### Density of states at the Fermi level, Poisson's ratio and volume per atom for a set of crystals that contain tungsten

The table below gives calculated values of the density of states at the Fermi level, Poisson's ratio and volume per atom for 6 crystals that contain tungsten. All calculations used PBEsol as implemented in GPAW 26.7.0.

| crystal | structure | DOS at the Fermi level (states/eV per atom) | Poisson's ratio | volume per atom (Å³) |
|---|---|---|---|---|
| WC | rock salt | 0.556 | 0.3021 | 10.26 |
| WC | WC type | 0.147 | 0.2077 | 10.28 |
| WPb2 | P6_222 | 0.657 | 0.3400 | 21.52 |
| WP | WC type | 0.374 | 0.2552 | 14.29 |
| WSiC2 | P3m1 | 0.259 | 0.2975 | 11.55 |
| VWSi3Ge | P4mm | 0.326 | 0.1765 | 13.42 |

- WPb2 shows the highest Poisson's ratio in the set, 0.3400, and VWSi3Ge the lowest, 0.1765.
- A higher density of states at the Fermi level is, for most entries, accompanied by a higher Poisson's ratio.
- For WP and WSiC2, the trend does not hold: the density of states at the Fermi level is 0.374 states/eV per atom for WP and 0.259 states/eV per atom for WSiC2, whereas the Poisson's ratio is 0.2552 and 0.2975, respectively, so the Poisson's ratio of WP is lower.